Point defects in crystals that contain silicon and their density of states near the Fermi level and maximum atomic spin moment

The table lists the density of states near the Fermi level and maximum atomic spin moment of 8 point defects in crystals that contain silicon, calculated with LDA in GPAW. The crystal structures used here had previously been relaxed with PBEsol.

| crystal | crystal structure | defect | DOS within 0.4 eV of the Fermi level (states/eV per atom) | max. spin moment of an atom (μB) |
|---|---|---|---|---|
| Nb3Co3Si2Ge | P-6 | 25% Ga | 0.895 | 0.0 |
| Ti3Co3SiGe2 | P-62m | 16.7% Ru | 0.776 | 0.1 |
| CoSi | CsCl type | 6.25% Pt | 0.817 | 0.2 |
| WSiC2 | P3m1 | 25% Fe | 0.369 | 1.5 |
| MoSiC2 | P-4m2 | 25% Cr | 0.595 | 1.8 |
| Mn3Si | Fm-3m | 16.7% Co | 0.791 | 2.1 |
| MnAg2SiO4 | P-3m1 | 25% Pb, +3% biaxial strain in the (0001) plane | 0.253 | 2.6 |
| SiGe2C | P3m1 | Mn-doped, cell of 32 atoms | 0.180 | 3.5 |

No crystal in the table exceeds the maximum atomic spin moment of Mn-doped SiGe2C (3.5 μB), and none falls below that of Nb3Co3Si2Ge with 25% Ga (0.0 μB). Maximum atomic spin moment and density of states near the Fermi level are negatively correlated in this set: crystals whose maximum atomic spin moment is larger mostly have a lower density of states near the Fermi level. The trend does not hold for Mn3Si with 16.7% Co and WSiC2 with 25% Fe. Although the maximum atomic spin moment of Mn3Si with 16.7% Co, 2.1 μB, is larger than that of WSiC2 with 25% Fe, 1.5 μB, the density of states near the Fermi level of Mn3Si with 16.7% Co (0.791 states/eV per atom) is higher than that of WSiC2 with 25% Fe (0.369 states/eV per atom). Averaged over the 3 crystals that contain cobalt, the maximum atomic spin moment is 0.1 μB. For the remaining crystals the mean is 2.3 μB.